Computed elastic constant C13 and volume per atom for a set of crystals of four elements

The following values of elastic constant C13 and volume per atom for 20 crystals of four elements are calculated, not measured. The calculations used MACE-MPA-0 as implemented in MACE 0.3.16.

| crystal | structure | C13 (GPa) | volume per atom (Å³) |
|---|---|---|---|
| Mn2FeNi4Pt | P4mm | 121.3 | 12.056 |
| Sr3Ti2NbO9 | P4/mmm | 97.1 | 12.762 |
| Al5NiCuPt2 | P3m1 | 92.4 | 16.634 |
| Mg3MnZn2O6 | P3m1 | 90.3 | 12.518 |
| BaSrRuO4 | I4mm | 77.9 | 14.983 |
| Ba2NbAsO6 | P4/mmm | 75.6 | 14.695 |
| KLaCrO4 | I4mm | 75.4 | 13.506 |
| PrTiSO2 | P4/mmm | 70.2 | 15.106 |
| Cd6PtRuC2 | P4/mmm | 59.9 | 18.004 |
| EuZn2SeC | P3m1 | 55.9 | 17.901 |
| BaSc2Si2O8 | P-3c1 | 50.2 | 17.126 |
| CaCoNiAs2 | I-4m2 | 49.1 | 16.587 |
| MnCoTeSe | P3m1 | 47.9 | 18.654 |
| Gd2Al4Ga4Co | P4/mmm | 47.5 | 18.326 |
| Mn2AlGaSn2 | P4mm | 45.1 | 17.837 |
| Ga2InSbAs2 | I-4m2 | 41.9 | 27.834 |
| MgZn2HgS4 | P3m1 | 37.8 | 22.605 |
| KLaHf2Se6 | P4/mmm | 34.1 | 28.017 |
| Na2Li2TeO | R-3m | 25.9 | 20.920 |
| Ca2CuBiO4 | P4/mmm | 15.2 | 14.715 |

Crystals with a larger volume per atom generally have a lower elastic constant C13, though not without exception. Cd6PtRuC2 and Ca2CuBiO4 run against this trend. The volume per atom of Cd6PtRuC2 is larger (18.004 Å³ versus 14.715 Å³), while its elastic constant C13 is higher (59.9 GPa versus 15.2 GPa). Averaged over the 3 crystals that contain selenium, the volume per atom is 21.524 Å³, compared with 16.836 Å³ for the others.